What follows is a table of band gaps for 11 crystals of space group Cm, computed with optB88-vdW in CP2K. The crystal structures themselves had been relaxed beforehand with a different method, PBE. The mean atomic mass column did not need any calculation, since it comes straight from the chemical formula.

| crystal | band gap (eV) | mean atomic mass (u) |
|---|---|---|
| Al2Ga3InN6 | 1.68 | 38.50 |
| Si2Ge | 0.47 | 42.93 |
| Al6Sb3AsP2 | 0.42 | 55.34 |
| ZrHf6TiN8 | 0.00 | 82.63 |
| Al3InAs3N | 0.00 | 54.32 |
| Ti4SN4O | 1.67 | 29.56 |
| Al4In3As2P5 | 1.07 | 54.08 |
| GaInBSb3 | 0.00 | 93.44 |
| Al2In4P3N3 | 0.00 | 54.02 |
| NaLi3Ta2Nb2O12 | 3.52 | 39.18 |
| TiTa2W2 | 0.00 | 155.49 |

With a mean atomic mass of 38.50 u, Al2Ga3InN6 is very close to NaLi3Ta2Nb2O12 at 39.18 u. Even so, the band gap of Al2Ga3InN6 is 1.68 eV, clearly apart from the 3.52 eV of NaLi3Ta2Nb2O12. On the whole, the band gap goes down as the mean atomic mass goes up: where the mean atomic mass is higher, the band gap is mostly smaller. An example that does not fit is Al6Sb3AsP2, whose mean atomic mass of 55.34 u is higher than the 54.02 u of Al2In4P3N3, while its band gap, at 0.42 eV, is larger than the 0.00 eV of Al2In4P3N3. Another pair that does not fit is NaLi3Ta2Nb2O12 and Ti4SN4O. Although NaLi3Ta2Nb2O12 has the higher mean atomic mass, at 39.18 u versus 29.56 u, its band gap is larger: 3.52 eV against 1.67 eV for Ti4SN4O.